Computed values of mean nearest-neighbour distance, band gap and formation energy for crystals of space group I-42m that contain oxygen

We start with 7 crystals of space group I-42m that contain oxygen. Their mean nearest-neighbour distance, band gap and formation energy were calculated with r2SCAN in the unnamed plane-wave code, and the table shows the results. The mean atomic mass was not obtained from the calculations but simply worked out from each formula.

| crystal | mean nearest-neighbour distance (Å) | band gap (eV) | formation energy (eV/atom) | mean atomic mass (u) |
|---|---|---|---|---|
| ZrSn3O8 | 2.013 | 2.564 | -2.21 | 48 |
| ScAl2BiO6 | 1.965 | 3.195 | -2.79 | 40 |
| YAl2BiO6 | 1.990 | 3.227 | -2.91 | 45 |
| LaAl2FeO6 | 1.964 | 1.049 | -2.85 | 34 |
| ZrTi3O8 | 1.894 | 2.950 | -3.35 | 30 |
| GeSn3O8 | 1.926 | 1.801 | -1.71 | 46 |
| LaAl2BiO6 | 2.021 | 3.045 | -2.92 | 50 |

Of all the crystals in the table, LaAl2BiO6 has the largest mean nearest-neighbour distance, at 2.021 Å, and ZrTi3O8 the smallest mean nearest-neighbour distance, at 1.894 Å. If you sort the table by mean nearest-neighbour distance, you will find that a larger mean nearest-neighbour distance generally means a higher mean atomic mass. Not every pair follows this pattern. Compare ScAl2BiO6 and GeSn3O8: ScAl2BiO6 has the larger mean nearest-neighbour distance, 1.965 Å to 1.926 Å, and still its mean atomic mass, 40 u, is lower than the 46 u of GeSn3O8. For ScAl2BiO6 1.965 Å, YAl2BiO6 1.990 Å, LaAl2BiO6 2.021 Å, where one element is replaced by the next one down the same group, the mean nearest-neighbour distance goes up at each step.